Listed here are 7 boron-doped crystals that contain carbon together with their maximum gap near the Fermi level and change in volume per atom, which were obtained from PBE calculations in the unnamed code.

```
crystal,crystal structure,defect,max. gap near the Fermi level (eV),change in volume (%)
Na2CO3,C2/m,"B-doped, cell of 48 atoms",3.73,0.546
Si4GeC5,R3m,"B-doped, cell of 40 atoms",1.93,-1.632
SiC,P6_3mc,"B-doped, cell of 32 atoms",1.55,1.371
Ge3C5,P-43m,"B-doped, cell of 64 atoms",1.17,-1.647
SiGe2Sn3C6,Cm,"B-doped, cell of 36 atoms",1.13,-2.393
HfSi5C6,Pm,"B-doped, cell of 24 atoms",0.80,1.888
SnC,P6_3mc,"B-doped, cell of 36 atoms",0.48,0.792
```

Comparing the change in volume per atom with the maximum gap near the Fermi level across the table reveals no systematic trend. Of all entries, B-doped SiGe2Sn3C6 has the smallest change in volume per atom at -2.393 %, whereas B-doped HfSi5C6 reaches 1.888 %, the largest change in volume per atom listed.